**Table of formation energy and mean nearest-neighbour distance for crystals of four elements**

The following table collects the calculated formation energy and mean nearest-neighbour distance of 15 crystals of four elements. The calculations were carried out in the unnamed code at the r2SCAN level. Unlike the other columns, the mean atomic mass is obtained from the formula and not from calculation.

| crystal | mean atomic mass (u) | formation energy (eV/atom) | mean nearest-neighbour distance (Å) |
|---|---|---|---|
| Na3LiC2O6 (P-6m2) | 16.3 | −1.83 | 1.67 |
| ScVB2O6 (R-3) | 21.4 | −2.95 | 1.52 |
| Ca2Ti2S3O3 (Fmm2) | 32.0 | −2.57 | 2.12 |
| Sr2CaV2O7 (Amm2) | 35.8 | −3.02 | 2.06 |
| Zn2GaPN4 (I-4) | 35.9 | −0.59 | 1.79 |
| Sc2ZrPbO6 (R32) | 48.4 | −3.07 | 2.05 |
| TiMo3CN3 (P3m1) | 48.7 | −0.72 | 2.15 |
| Ba2ScRuO6 (Fm-3m) | 51.7 | −2.77 | 2.16 |
| Ca2Hf2S3O3 (Fmm2) | 58.1 | −2.78 | 2.25 |
| TiTa2SiC4 (P3m1) | 60.7 | −0.18 | 1.99 |
| Hf2Ti2C3N (R-3m) | 62.8 | −1.28 | 2.21 |
| Ge6Te3SeS2 (Pmmm) | 80.1 | 0.01 | 2.86 |
| ZnSnSbP (Cc) | 84.2 | −0.16 | 2.49 |
| In6Sb3PN2 (Cm) | 92.8 | 0.11 | 2.43 |
| Zn2Sn2Sb3P (C2) | 95.6 | −0.13 | 2.53 |

The formation energy ranges from −3.07 eV/atom for Sc2ZrPbO6 to 0.11 eV/atom for In6Sb3PN2. Crystals with a higher mean atomic mass tend to have a higher formation energy as well. The tendency does not hold for Sc2ZrPbO6 and Na3LiC2O6. With a mean atomic mass of 48.4 u, Sc2ZrPbO6 exceeds Na3LiC2O6 (16.3 u), but the formation energy of Sc2ZrPbO6, −3.07 eV/atom, is lower than that of Na3LiC2O6, −1.83 eV/atom.